This table gives calculated densities for 9 crystals of two elements. The method is PBEsol+D4, and the calculations were done in Quantum ESPRESSO. The mean atomic mass comes from the formula alone, not from the calculations.

```
crystal,density (g/cm³),mean atomic mass (u)
MgS (rock salt),2.75,28.2
TiAl3 (I4/mmm),3.50,32.2
SiTe2 (CdI2 type),6.19,94.4
SnTe (rock salt),6.82,123.2
TiPd (P4/mmm),8.66,77.1
PbO (P4/nmm),9.78,111.6
CuPd (R-3m),10.91,85.0
TaRu (P4/mmm),15.25,141.0
CuPt (R-3m),16.32,129.3
```

There is a broad trend in the table. A higher mean atomic mass tends to go with a higher density, though not in every case. Not every crystal fits. SnTe has the higher mean atomic mass (123.2 u, against 85.0 u for CuPd) but the lower density (6.82 g/cm³, against 10.91 g/cm³).

On average, the atoms of SnTe weigh more than those of CuPd. It is still the less dense of the two, since each of its atoms occupies 30.01 Å³, while those of CuPd occupy 12.94 Å³. The density is highest for CuPt, at 16.32 g/cm³, and lowest for MgS, at 2.75 g/cm³.